Minimum direct gaps for crystals of two elements

Using GPAW with PBE, we calculated the minimum direct gaps of 8 crystals of two elements, and the results are collected in the table. Structures used here were relaxed beforehand with PBEsol. Unlike the other columns, the mean atomic mass comes directly from the formula, not from calculation.

```
crystal  structure  minimum direct gap (eV)  mean atomic mass (u)
BeF2        P3_121                     8.46                  15.7
AlF3     ReO3 type                     8.45                  21.0
V2O5          Pmmn                     1.99                  26.0
Ga2Se3      P6_122                     1.21                  75.3
WO3        P-42_1m                     1.18                  58.0
IrAs2       P2_1/c                     1.04                 114.0
OsSi         P2_13                     0.56                 109.2
Si3Ge5          Pm                     0.27                  55.9
```

At 8.46 eV, the minimum direct gap of BeF2 is the largest listed. Si3Ge5 sits at the other end with 0.27 eV. In general, a higher mean atomic mass goes with a smaller minimum direct gap in this table. Ga2Se3 and Si3Ge5 run against this tendency: Ga2Se3 has the higher mean atomic mass of the two (75.3 u against 55.9 u), yet its minimum direct gap is larger (1.21 eV against 0.27 eV).